Calculated density of states near the Fermi level and work function of films that contain aluminium

Using GPAW at the PBE level, we calculated the density of states near the Fermi level and work function of 12 films that contain aluminium. The results are tabulated below. Structural relaxation was carried out separately, using PBEsol, before the properties were calculated.

| crystal | crystal structure | film | DOS within 0.2 eV of the Fermi level (states/eV per atom) | work function (eV) |
|---|---|---|---|---|
| Al2NiCu(110) | P4/mmm | 8.2 Å | 0.4 | 4.704 |
| Li2AlAg(110) | F-43m | 11.0 Å | 0.4 | 3.779 |
| MgAl2Cu(001) | Cmcm | 7.0 Å | 0.4 | 3.981 |
| AlAuPt2(110) | – | 8 Å, Al at the surface | 0.4 | 4.873 |
| Al2CuIr(110) | P4/mmm | 8.4 Å | 0.4 | 4.763 |
| Al5Ni2(110) | – | 10 Å, Ni at the surface | 0.5 | 4.496 |
| Al5Co(001) | P2/m | 6.5 Å | 0.6 | 4.127 |
| AlCo2Si2(11-20) | P-3m1 | 3.9 Å | 0.7 | 4.601 |
| Ti5Al2Ge8(010) | – | 11 Å, Al at the surface | 0.7 | 4.423 |
| Al2GaCo2(11-20) | P3m1 | 4.0 Å | 1.1 | 4.267 |
| TiAl2(001) | Cmcm | 3.8 Å | 1.3 | 4.048 |
| Ti2AlMo(110) | Heusler | 4.4 Å | 1.6 | 4.185 |

AlAuPt2(110) tops the table for work function with 4.873 eV, while Li2AlAg(110) comes last with 3.779 eV. Sorting by density of states near the Fermi level does not bring the work function into any recognisable order.